For 12 crystals that contain hafnium I computed the Fermi velocity and mean nearest-neighbour distance with AM05 in SIESTA 5.4.2, and the results are collected in the table below.

```
crystal   structure  mean Fermi velocity (×10⁵ m/s)  mean nearest-neighbour distance (Å)
Hf2CN        P4/mmm                            9.22                                 2.28
HfWSi          I4mm                            4.35                                 2.69
ZrHfSiGe     P4/mmm                            4.08                                 2.68
HfInCu2     Heusler                            7.40                                 2.73
ScHfRu2      P4/mmm                            6.32                                 2.75
HfCu      CsCl type                            2.65                                 2.76
HfMoN2       P4/mmm                            5.13                                 2.20
HfTaC2       P4/mmm                            8.09                                 2.25
Hf2Cu        I4/mmm                            4.25                                 2.79
Hf2Hg        I4/mmm                            3.84                                 2.99
HfAu      CsCl type                            3.98                                 2.90
ZrHfSiC      P4/mmm                            4.28                                 2.50
```

Crystals with a higher Fermi velocity tend to have a smaller mean nearest-neighbour distance, though the trend is not strict. The trend breaks for HfInCu2 relative to ZrHfSiC, where a higher Fermi velocity (7.40 ×10⁵ m/s rather than 4.28 ×10⁵ m/s) comes with a mean nearest-neighbour distance that is larger, namely 2.73 Å rather than 2.50 Å. Hf2Hg has the largest mean nearest-neighbour distance in the table at 2.99 Å, while HfMoN2 has the smallest at 2.20 Å.